Change in volume per atom and distance to the site's neighbours across silicon-doped crystals that contain arsenic, calculated values

The change in volume per atom and distance to the site's neighbours of 16 silicon-doped crystals that contain arsenic are tabulated below. I obtained them from calculations with PET-OMAD-S, carried out in UPET.

```
crystal     crystal structure                                                               defect  change in volume (%)  mean distance to neighbours (Å)
In3SbAs2                 P3m1                                           Si-doped, cell of 24 atoms                  −2.1                           2.5611
Ga5Sb3As2                 R3m                                           Si-doped, cell of 30 atoms                  −1.9                           2.3926
GaInAsP                    Cm                                           Si-doped, cell of 36 atoms                  −1.8                           2.3115
Ga2AsN                    R3m                                           Si-doped, cell of 28 atoms                  −1.1                           2.3335
NiAs                   Cmc2_1                                           Si-doped, cell of 36 atoms                  −0.6                           2.3239
Al3Ga2As5                 R3m                                           Si-doped, cell of 30 atoms                  −0.5                           2.3973
Al3Ga5As8                P3m1                                           Si-doped, cell of 48 atoms                  −0.3                           2.3948
Ga5SbAs4                  R3m                                           Si-doped, cell of 30 atoms                  −0.2                           2.4137
GaAs                   Cmc2_1  Si-doped, +1% biaxial strain in the (10-10) plane, cell of 32 atoms                  −0.2                           2.4033
In2AsP                   P3m1                                           Si-doped, cell of 36 atoms                  −0.1                           2.5482
AlGa2As3                 C222                                           Si-doped, cell of 24 atoms                   0.2                           2.3996
Ga2In2AsP3                R3m                                           Si-doped, cell of 32 atoms                   0.3                           2.4419
Ga2AsP                   P3m1                                           Si-doped, cell of 32 atoms                   0.7                           2.3689
Al4GaAsP4                  Cm                                           Si-doped, cell of 30 atoms                   1.1                           2.4025
AlGa2As2P                  Pm                                           Si-doped, cell of 24 atoms                   1.1                           2.3953
Ga3AsN2                  P3m1                                           Si-doped, cell of 24 atoms                   5.3                           2.2812
```

I see no clear relation between change in volume per atom and distance to the site's neighbours in this table. I find the largest change in volume per atom for Si-doped Ga3AsN2, 5.3 %, and the smallest change in volume per atom for Si-doped In3SbAs2, −2.1 %.